# Calculated work function and density of states near the Fermi level for films with (001) faces

The table gives calculated work function and density of states near the Fermi level for 14 films with (001) faces. The calculations were done in SIESTA at the LDA level.

| crystal | crystal structure | film | work function (eV) | DOS within 0.2 eV of the Fermi level (states/eV per atom) |
|---|---|---|---|---|
| Li4RhH4(001) | I4/m | 4.1 Å | 2.87 | 0.23 |
| Ag(001) | – | 8 Å, Ag at the surface | 4.43 | 0.27 |
| Al9Rh2(001) | – | 9 Å, Al at the surface | 4.30 | 0.34 |
| TiN(001) | rock salt | 10.5 Å | 3.04 | 0.40 |
| Ba2IrO4(001) | I4/mmm | 19.6 Å | 1.90 | 0.49 |
| Ni3Sn4(001) | C2/m | 9.9 Å | 4.36 | 0.55 |
| NiSb2(001) | Pnnm | 7.8 Å | 4.74 | 0.57 |
| Ni3Sn2Sb2(001) | C2/m | 5.0 Å | 4.61 | 0.59 |
| MoB(001) | Cmcm | 9.2 Å | 4.45 | 0.64 |
| Ti2N(001) | I4_1/amd | 6.6 Å | 3.40 | 0.68 |
| Al2Ni(001) | Immm | 4.0 Å | 4.03 | 0.72 |
| ZrTiZn(001) | – | 11 Å, Zr at the surface | 3.53 | 0.87 |
| ZrNi(001) | – | 8 Å, Ni at the surface | 3.62 | 0.96 |
| Ti2Zn(001) | – | 11 Å, Ti at the surface | 3.38 | 1.32 |

The work function ranges from 1.90 eV for Ba2IrO4(001) up to 4.74 eV for NiSb2(001). Comparing the density of states near the Fermi level with the work function does not show a clear pattern for these crystals. The 5 crystals that contain nickel have a mean work function of 4.27 eV, compared with 3.48 eV for the others.